Calculated volume per atom and elastic constant C12 of crystals that contain gallium

For 9 crystals that contain gallium, the volume per atom and elastic constant C12 were calculated with PET-OMat-S using UPET and are given below.

\begin{tabular}{lrrr}
\hline
crystal & structure & volume per atom (Å³) & C12 (GPa) \\
\hline
YSc3GaN5 & R3m & 11.8 & 120 \\
Ga6InN7 & R-3m & 10.2 & 118 \\
AlGa2N3 & P-3m1 & 9.3 & 112 \\
Sc3Ga5N8 & P3m1 & 12.9 & 100 \\
Al2Ga6AsP7 & P3m1 & 21.2 & 51 \\
AlGa2In3P6 & P3m1 & 23.6 & 45 \\
GaFe4S8 & F-43m & 16.5 & 40 \\
Al2GaAs3 & I-4m2 & 23.6 & 23 \\
TiCr2Ga5 & I4/mmm & 15.2 & 20 \\
\hline
\end{tabular}

The highest elastic constant C12 belongs to YSc3GaN5 (120 GPa), the lowest to TiCr2Ga5 (20 GPa). In most cases, the elastic constant C12 is lower where the volume per atom is larger. Compared with TiCr2Ga5, AlGa2In3P6 has a larger volume per atom, 23.6 Å³ against 15.2 Å³, and nevertheless a higher elastic constant C12, 45 GPa against 20 GPa. Another counterexample involves YSc3GaN5 and AlGa2N3. Although YSc3GaN5 has the larger volume per atom of the two (11.8 Å³ against 9.3 Å³), its elastic constant C12 of 120 GPa is higher than the value of 112 GPa for AlGa2N3. The mean elastic constant C12 is 112 GPa among the 4 crystals that contain nitrogen and 36 GPa among the others.

The calculations leave open whether every crystal listed can be made. A number of them have not been realised outside computation.